This page collects calculated density and volume per atom for 12 crystals of space group P3m1 that contain oxygen. The calculations used PET-OMAD-S as implemented in UPET. The column for mean atomic mass is taken from the formula of each crystal rather than calculated.

```
crystal    mean atomic mass (u)  density (g/cm³)  volume per atom (Å³)
TiSi2GeO8                 25.39            2.149                  19.6
ZrSi2GeO8                 29.00            2.317                  20.8
MgZn7O8                   38.12            5.354                  11.8
MgZnCdO3                  41.68            5.257                  13.2
Zn5CdO6                   44.61            5.951                  12.4
WMoTeO9                   45.95            5.468                  14.0
Zn3CdO4                   46.57            6.050                  12.8
MgCd3O4                   53.19            5.837                  15.1
Nb6WC2O5                  60.38            8.516                  11.8
VWCO                      65.70            9.550                  11.4
NbWCO                     76.19           10.089                  12.5
W2CO                      98.92           13.886                  11.8
```

The largest volume per atom in the table belongs to ZrSi2GeO8 (20.8 Å³), the smallest to VWCO (11.4 Å³). There is a general tendency for the density to be lower in crystals where the volume per atom is larger. Compare Zn3CdO4 and MgZn7O8: the volume per atom of Zn3CdO4 is larger (12.8 Å³ against 11.8 Å³), while its density of 6.050 g/cm³ is higher than the 5.354 g/cm³ of MgZn7O8. Although the atoms of Zn3CdO4 take up more room than those of MgZn7O8, they are heavier on average: 46.57 u against 38.12 u. Density is mean atomic mass over volume per atom, so the heavier atoms make Zn3CdO4 the denser crystal. Likewise, MgCd3O4 has a larger volume per atom than MgZnCdO3 (15.1 Å³ against 13.2 Å³) but a density that is higher (5.837 g/cm³ against 5.257 g/cm³). MgCd3O4 is denser than MgZnCdO3 even though its volume per atom is larger. Its atoms are heavier on average, 53.19 u against 41.68 u. Since density is mean atomic mass divided by volume per atom, this accounts for the difference.